For 7 crystals that contain samarium, we calculated the formation energy and volume per atom with PBE, using VASP, and the results are collected in the table below. The densities here are likely slightly too low, since PBE usually gives volumes slightly larger than measured.

| crystal | structure | formation energy (eV/atom) | volume per atom (Å³) |
|---|---|---|---|
| Sm4MnCd | F-43m | -0.04 | 27.88 |
| SmMn12C6 | R-3m | -0.07 | 9.91 |
| Sm4Fe3Sn8 | Pmm2 | -0.36 | 24.19 |
| SmTbFe2B8 | I4/mmm | -0.51 | 10.34 |
| Sm5Ni17Si8 | Amm2 | -0.65 | 14.43 |
| Sm2DyCo2P2 | Pbcm | -0.84 | 18.55 |
| SmFe2S4 | Cccm | -1.20 | 19.99 |

The formation energy ranges from -1.20 eV/atom for SmFe2S4 up to -0.04 eV/atom for Sm4MnCd. The data give no clear sign that the volume per atom depends on the formation energy in this set.